We have now calculated the density of states near the Fermi level and Fermi velocity for 18 crystals of two elements, using r2SCAN in VASP, and the results are collected in the table. The crystal structures were relaxed beforehand with PBEsol. We did not calculate the mean atomic mass. It is simply worked out from the formula.

| crystal | structure | DOS within 0.2 eV of the Fermi level (states/eV per atom) | mean atomic mass (u) | mean Fermi velocity (×10⁵ m/s) |
|---|---|---|---|---|
| CuSn | R-3m | 0.3 | 91 | 13.26 |
| In3Au | C2/m | 0.4 | 135 | 10.06 |
| TiN | rock salt | 0.4 | 31 | 7.51 |
| PtBi | NiAs type | 0.4 | 202 | 9.43 |
| TiAl2 | I4/mmm | 0.5 | 34 | 5.02 |
| ZrO | rock salt | 0.5 | 54 | 8.18 |
| SiSn | NiAs type | 0.5 | 73 | 10.96 |
| GaNi3 | Cu3Au type | 0.6 | 61 | 3.10 |
| AgMo | Cmmm | 0.6 | 102 | 6.11 |
| NiSn | R-3m | 0.7 | 89 | 5.53 |
| AlMo3 | Immm | 0.7 | 79 | 4.04 |
| Ru3Mo | Pmmm | 0.9 | 100 | 4.61 |
| TaCo | WC type | 0.9 | 120 | 3.34 |
| Fe3Ni | Cu3Au type | 1.0 | 57 | 3.05 |
| CoMo | WC type | 1.0 | 77 | 3.96 |
| TiMo | Cmmm | 1.1 | 72 | 4.78 |
| CuIr | NiAs type | 1.2 | 128 | 3.16 |
| TiTa | Cmmm | 1.6 | 114 | 3.76 |

None of the other crystals reaches the Fermi velocity of CuSn, which is 13.26 ×10⁵ m/s, and none goes below that of Fe3Ni, which is 3.05 ×10⁵ m/s. On the whole, the density of states near the Fermi level goes down as the Fermi velocity goes up, although some crystals may not fit the trend. The trend does not hold for TiMo compared with GaNi3. With 4.78 ×10⁵ m/s against 3.10 ×10⁵ m/s, TiMo has the higher Fermi velocity, but its density of states near the Fermi level of 1.1 states/eV per atom is higher than that of GaNi3, which is 0.6 states/eV per atom. GaNi3 and CuIr have almost the same Fermi velocity (3.10 ×10⁵ m/s and 3.16 ×10⁵ m/s), but their density of states near the Fermi level differs clearly, 0.6 states/eV per atom against 1.2 states/eV per atom.